A table of crystals of space group P-43m that contain tantalum with their lattice parameter a and density

We calculated the lattice parameter a and density of 7 crystals of space group P-43m that contain tantalum with PBE in VASP 6.6.1, and the table collects the results. The formula alone fixes the mean atomic mass, so this column is not a calculated result.

\begin{tabular}{lrrr}
\hline
crystal & a (Å) & density (g/cm³) & mean atomic mass (u) \\
\hline
TaAl5 & 5.8594 & 2.61 & 52.6 \\
Sc4Ta & 5.0206 & 4.73 & 72.2 \\
Ti4Ta & 4.5996 & 6.36 & 74.5 \\
ZrTa3N4 & 5.1679 & 8.30 & 86.3 \\
Ta3N4 & 4.6909 & 9.63 & 85.6 \\
Ta4N & 4.4090 & 14.30 & 147.6 \\
Ta4O & 4.3944 & 14.48 & 148.0 \\
\hline
\end{tabular}

The lattice parameter a ranges from 4.3944 Å for Ta4O to 5.8594 Å for TaAl5. Crystals with a higher density mostly have a smaller lattice parameter a. ZrTa3N4 and Sc4Ta go against this tendency: ZrTa3N4 has the higher density (8.30 g/cm³ against 4.73 g/cm³), yet its lattice parameter a, 5.1679 Å, is larger than that of Sc4Ta, 5.0206 Å.

PBE usually gives volumes slightly larger than measured, and so densities slightly too low.